**Calculated values: mean nearest-neighbour distance, Young's modulus, elastic constant C44 and transverse speed of sound of crystals that contain niobium**

Listed below are the mean nearest-neighbour distance, Young's modulus, elastic constant C44 and transverse speed of sound of 17 crystals that contain niobium. All values were calculated with PET-OMAD-S in UPET 0.3.1.

```
crystal       structure  mean nearest-neighbour distance (Å)  Young's modulus (GPa)  C44 (GPa)  transverse speed of sound (km/s)
YNb             WC type                                3.166                  38.26      20.00                             1.417
NbZn3        Cu3Au type                                2.742                 180.39      85.65                             2.932
NbW4               R-3m                                2.739                 274.18     103.84                             2.453
NbMo2            I4/mmm                                2.727                 212.55      64.39                             2.834
Nb6AlP             Pm-3                                2.588                 171.19      54.77                             2.883
NbV4Si3          I4/mcm                                2.442                 260.45      78.02                             4.177
NbCu3Se4          P-43m                                2.430                  55.29      17.85                             1.968
Nb3C2            P4/mbm                                2.291                 336.08     120.96                             3.913
Nb4C3N            Pm-3m                                2.217                 357.93     101.16                             4.171
Ta5NbC6           P-3m1                                2.217                 391.25     203.24                             3.346
Hf2NbCN2           I4mm                                2.215                 393.28     121.00                             3.632
Zr3Ta2Nb2N7         R3m                                2.206                 332.85     191.29                             3.606
ZrTiNbN3           P3m1                                2.171                 337.16     186.77                             4.262
TiNbC2         I4_1/amd                                2.167                 387.14     124.27                             4.875
NbMo2CN2           P3m1                                2.164                 428.64     159.06                             4.382
Ta2NbMoC2          P3m1                                2.154                 252.45      64.95                             2.828
Nb2Si4Ge3C3        P3m1                                2.118                 102.07      30.74                             2.846
```

Of all entries, TiNbC2 has the highest transverse speed of sound and YNb the lowest transverse speed of sound, with 4.875 km/s and 1.417 km/s. Where the Young's modulus is higher, the transverse speed of sound is mostly higher as well. Compared with NbV4Si3, Ta5NbC6 has the higher Young's modulus (391.25 GPa against 260.45 GPa), yet its transverse speed of sound is lower, at 3.346 km/s against 4.177 km/s. The 5 crystals that contain nitrogen have a mean transverse speed of sound of 4.011 km/s, the others one of 3.039 km/s. A pair with similar Young's modulus but clearly different transverse speed of sound is Ta5NbC6 (391.25 GPa, 3.346 km/s) and TiNbC2 (387.14 GPa, 4.875 km/s).

The calculations leave open whether all of these crystals can be made, and some of them exist only on paper.